Crystals of space group P-6m2: elastic constant C13 and elastic constant C11

Calculations with PET-MAD-S 1.6 in UPET give the elastic constant C13 and elastic constant C11 of 20 crystals of space group P-6m2, collected in the table below.

```
crystal    C13 (GPa)  C11 (GPa)
TaRuWC           203        451
NbVRuC           168        382
Rh9Mo            162        401
Mo2SbP           134        256
Zr2Mo3N5         116        445
TaV2N3            88        608
Ta4NbN5           86        548
HfNb5N6           84        492
V2SiS2N2          83        400
HfNb3N4           83        498
TiAl2Cu           72        143
Hf7Nb2            44        199
Lu2AlAs3          39        149
Ca2Y2P2C          27        104
Ba3SeS2           26         67
Ba2Cu2CS          25         78
MgSnSe2           21         55
CsSr2AsI2         16         26
BaAs              14         70
NaIn2TlC2         13        133
```

Looking at elastic constant C13 alone, TaRuWC leads with 203 GPa, and NaIn2TlC2 trails with 13 GPa. By and large, the higher the elastic constant C11, the higher the elastic constant C13. The tendency has exceptions, among them HfNb3N4 and NbVRuC. Although the elastic constant C11 of HfNb3N4 is higher, at 498 GPa against 382 GPa, its elastic constant C13 is lower: 83 GPa against 168 GPa. In elastic constant C11, Rh9Mo and V2SiS2N2 hardly differ (401 GPa and 400 GPa), yet the elastic constant C13 of Rh9Mo is 162 GPa while that of V2SiS2N2 is 83 GPa.